### Calculated minimum direct gaps for crystals of space group P6_222

For 9 crystals of space group P6_222 I give here the minimum direct gaps. The values come from my own calculations with HSEsol, run in VASP. Before these calculations I relaxed the crystal structures with a different method, PBEsol. The column of mean atomic mass needs no calculation, since the formula fixes it.

```
crystal	mean atomic mass (u)	minimum direct gap (eV)
SnO2	50.24	3.698
CrSi2	36.06	1.588
CO2	14.67	8.555
MoSi2	50.71	1.126
GeO2	34.88	5.208
SiS2	30.74	3.135
TiO2	26.62	5.102
SiO2	20.03	7.550
SiSe2	62.01	1.857
```

I see a general tendency for the minimum direct gap to be smaller in crystals whose mean atomic mass is higher. The minimum direct gap of SnO2 is larger than that of CrSi2 (3.698 eV against 1.588 eV), even though SnO2 has the higher mean atomic mass (50.24 u against 36.06 u). No crystal here exceeds the minimum direct gap of CO2, which is 8.555 eV, and none falls below that of MoSi2, which is 1.126 eV. In the series SiO2 7.550 eV, SiS2 3.135 eV, SiSe2 1.857 eV a single element is replaced by the next one down its group each time, and each replacement lowers the minimum direct gap. The 5 crystals that contain oxygen have a mean minimum direct gap of 6.023 eV. The others average 1.926 eV.